**Elemental crystals: Debye temperature, Poisson's ratio, longitudinal speed of sound and Young's modulus**

Here 12 elemental crystals are compared by their Debye temperature, Poisson's ratio, longitudinal speed of sound and Young's modulus, each value calculated with GFN1-xTB as implemented in tblite 0.8.0.

\begin{tabular}{lrrrrr}
\hline
crystal & structure & elastic Debye temperature (K) & Poisson's ratio & longitudinal speed of sound (km/s) & Young's modulus (GPa) \\
\hline
Ge & Cmcm & 264.8 & 0.32 & 4.5 & 68.01 \\
Ge & I4/mmm & 269.3 & 0.32 & 4.6 & 70.54 \\
Ge & Ia-3 & 294.5 & 0.27 & 4.5 & 85.01 \\
Ge & R-3 & 295.0 & 0.26 & 4.4 & 85.68 \\
Ge & P4\_32\_12 & 312.2 & 0.23 & 4.5 & 94.55 \\
Rh & hcp & 251.7 & 0.40 & 4.5 & 110.00 \\
Ti & hcp & 455.0 & 0.34 & 7.2 & 149.40 \\
Ir & hcp & 246.3 & 0.35 & 3.8 & 186.87 \\
Ru & hcp & 478.4 & 0.22 & 5.9 & 355.85 \\
Ru & fcc & 484.9 & 0.21 & 5.9 & 366.34 \\
C & I4/mmm & 2040.4 & 0.16 & 17.7 & 998.97 \\
C & diamond & 2194.7 & 0.14 & 18.4 & 1155.52 \\
\hline
\end{tabular}

At the top of the range stands C (diamond), with a Young's modulus of 1155.52 GPa. At the bottom stands Ge (Cmcm), with 68.01 GPa. Next, set Young's modulus against Debye temperature. On the whole, the crystals with a higher Young's modulus are those with a higher Debye temperature. Compare Ir with Ge (Ia-3). With 186.87 GPa against 85.01 GPa, Ir has the higher Young's modulus, and still its Debye temperature is lower: 246.3 K against 294.5 K. Among the crystals, 5 contain germanium. Their mean Young's modulus is 80.76 GPa, while that of the others is 474.71 GPa.